Overview of formation energy and mean nearest-neighbour distance for crystals of three elements

For 17 crystals of three elements, the table lists formation energy and mean nearest-neighbour distance. These are calculated values, obtained with PBE in the unnamed plane-wave code.

```
crystal          structure  formation energy (eV/atom)  mean nearest-neighbour distance (Å)
CuAgO                 Cmme                     -0.2708                                1.936
CuAg3O2               R-3m                     -0.1852                                1.965
RhIr3O8               P2/m                     -0.8064                                1.969
ZrHf2N4                 Pm                     -1.4719                                2.058
ZnSnN2              Pna2_1                      0.0697                                2.071
Ti2MoN3               Immm                     -1.1995                                2.109
VPbO3     cubic perovskite                     -1.8516                                2.109
GaInN2              P4/nmm                      0.2467                                2.114
MgSn5O6               P3m1                     -1.1896                                2.161
TaRuN2               P-3m1                     -0.2383                                2.174
WMoN2                P-3m1                     -0.2859                                2.183
CoNiP2               P-3m1                     -0.4555                                2.300
Hf2SiC                Pmmn                     -0.6526                                2.350
NiRe2Sn               Ama2                      0.2946                                2.592
In4AsP3              P-43m                     -0.2366                                2.597
CaPb2Cl6            I4/mmm                     -1.4567                                2.791
Cs6InAs3            P2_1/m                     -0.3939                                3.283
```

The mean nearest-neighbour distance is largest for Cs6InAs3, at 3.283 Å, and smallest for CuAgO, at 1.936 Å. There is no obvious link between the formation energy and the mean nearest-neighbour distance here.